# Computed formation energy, volume per atom, longitudinal speed of sound and minimum optical phonon frequency of crystals of space group P6_3/mmc

The formation energy, volume per atom, longitudinal speed of sound and minimum optical phonon frequency of 10 crystals of space group P6_3/mmc were calculated with PBEsol in GPAW 26.7.0 and are listed below.

<table>
<tr><th>crystal</th><th>formation energy (eV/atom)</th><th>volume per atom (Å³)</th><th>longitudinal speed of sound (km/s)</th><th>min. optical phonon at Γ (cm⁻¹)</th></tr>
<tr><td>ScAl3C3</td><td>-0.37</td><td>11.530</td><td>10.4</td><td>72.09</td></tr>
<tr><td>TiNb2AlC2</td><td>-0.73</td><td>12.821</td><td>7.9</td><td>74.50</td></tr>
<tr><td>Ta2Al3Ni</td><td>-0.47</td><td>14.506</td><td>6.0</td><td>112.74</td></tr>
<tr><td>Ta2Al3Rh</td><td>-0.55</td><td>15.137</td><td>5.8</td><td>79.30</td></tr>
<tr><td>Ta2Al3Ir</td><td>-0.56</td><td>15.170</td><td>5.5</td><td>53.52</td></tr>
<tr><td>Ta2Al3Pt</td><td>-0.61</td><td>15.311</td><td>5.4</td><td>80.69</td></tr>
<tr><td>BaLiAs</td><td>-0.98</td><td>26.636</td><td>4.1</td><td>62.56</td></tr>
<tr><td>BaAgBi</td><td>-0.67</td><td>32.102</td><td>3.1</td><td>32.20</td></tr>
<tr><td>NaHgSb</td><td>-0.23</td><td>28.455</td><td>2.6</td><td>-56.89</td></tr>
<tr><td>Cs3AgO</td><td>-0.60</td><td>38.585</td><td>1.7</td><td>20.82</td></tr>
</table>

Crystals with a higher longitudinal speed of sound mostly have a higher minimum optical phonon frequency as well. ScAl3C3 and Ta2Al3Pt go against this. ScAl3C3 has the higher longitudinal speed of sound (10.4 km/s against 5.4 km/s), yet its minimum optical phonon frequency is lower: 72.09 cm⁻¹ against 80.69 cm⁻¹. Minimum optical phonon frequency: maximum 112.74 cm⁻¹ (Ta2Al3Ni), minimum -56.89 cm⁻¹ (NaHgSb). Of the crystals, 6 contain aluminium. Their mean minimum optical phonon frequency is 78.81 cm⁻¹, against 14.67 cm⁻¹ for the others. Negative entries in the phonon table denote imaginary frequencies. Their presence shows that the structure is not stable in this form.